Consider 8 crystals of three elements. For each of them, minimum optical phonon frequency, maximum zone-centre phonon frequency without LO shift and transverse speed of sound were calculated with SevenNet-0, using SevenNet, and the results are collected in the table.

```
crystal            min. optical phonon at Γ (cm⁻¹)  max. phonon at Γ, no LO shift (cm⁻¹)  transverse speed of sound (km/s)
ZrGeO4 (Cmmm)                               134.86                                   750                              4.20
Sc4N3F3 (C2)                                128.82                                   641                              3.56
IrRuO4 (Cmmm)                               127.54                                   634                              2.54
Mg4CdO5 (Immm)                               81.59                                   583                              3.96
NbWSi2 (Pmc2_1)                              76.43                                   373                              2.34
Hf3NbAl12 (Im-3m)                            60.55                                   292                              1.91
BeCu3Te4 (P-43m)                             31.14                                   349                              0.75
MgGeO3 (Pnma)                               −63.01                                   722                              4.47
```

As a rule, though not without exceptions, a higher transverse speed of sound goes together with a higher maximum zone-centre phonon frequency without LO shift in this table. Mg4CdO5 runs against this trend. Its transverse speed of sound is higher than that of Sc4N3F3 (3.96 km/s against 3.56 km/s), yet its maximum zone-centre phonon frequency without LO shift is lower (583 cm⁻¹ against 641 cm⁻¹). As usual, imaginary phonon frequencies appear in the table with a negative sign. Where one occurs, the structure is not stable in this form.